### Calculated lattice parameter a and density of states near the Fermi level of crystals of space group P6_3/mmc that contain nickel

The table below lists the lattice parameter a and density of states near the Fermi level of 8 crystals of space group P6_3/mmc that contain nickel, calculated with LDA in CP2K.

| crystal | a (Å) | DOS within 0.2 eV of the Fermi level (states/eV per atom) |
|---|---|---|
| Ni2Sn | 4.182 | 0.6 |
| Ni2SbTe2 | 3.872 | 0.5 |
| Ni2Si | 3.829 | 0.5 |
| NiTe2 | 3.645 | 0.5 |
| Ni3Sb | 5.204 | 0.8 |
| InNi2 | 4.215 | 0.7 |
| Ni2Ge | 3.922 | 0.6 |
| NiSb | 4.266 | 0.7 |

On the whole, a higher density of states near the Fermi level is accompanied by a larger lattice parameter a. In the sequence Ni2Si 3.829 Å, Ni2Ge 3.922 Å, Ni2Sn 4.182 Å, only one element changes, descending one group of the periodic table, and each step raises the lattice parameter a.